Listed below are 7 films that contain ruthenium with their density of states near the Fermi level and work function. All values were calculated with RPBE, using SIESTA. Geometries come from an earlier relaxation with PBE.

| crystal | crystal structure | film | DOS within 0.2 eV of the Fermi level (states/eV per atom) | work function (eV) |
|---|---|---|---|---|
| Ni2RuSi6(110) | Immm | 6.3 Å | 0.3 | 4.8 |
| Ru3Re(0001) | P6_3/mmc | 6.5 Å | 0.8 | 4.5 |
| V2CoRuSi2(100) | Pmn2_1 | 7.4 Å | 0.8 | 4.3 |
| FeCo5Ru(100) | – | 8 Å, Ru at the surface | 1.3 | 4.0 |
| IrRu2(100) | Immm | 6.8 Å | 1.4 | 3.9 |
| TaNb3Ru4(010) | Cmmm | 18.0 Å | 0.9 | 3.8 |
| ZrCrRu2(110) | P4/mmm | 8.9 Å | 1.3 | 3.6 |

The density of states near the Fermi level ranges from 0.3 states/eV per atom for Ni2RuSi6(110) to 1.4 states/eV per atom for IrRu2(100). On the whole, the work function is smaller where the density of states near the Fermi level is higher. FeCo5Ru(100) goes against this. Its density of states near the Fermi level is higher than that of TaNb3Ru4(010) (1.3 states/eV per atom against 0.9 states/eV per atom), yet its work function is larger (4.0 eV against 3.8 eV).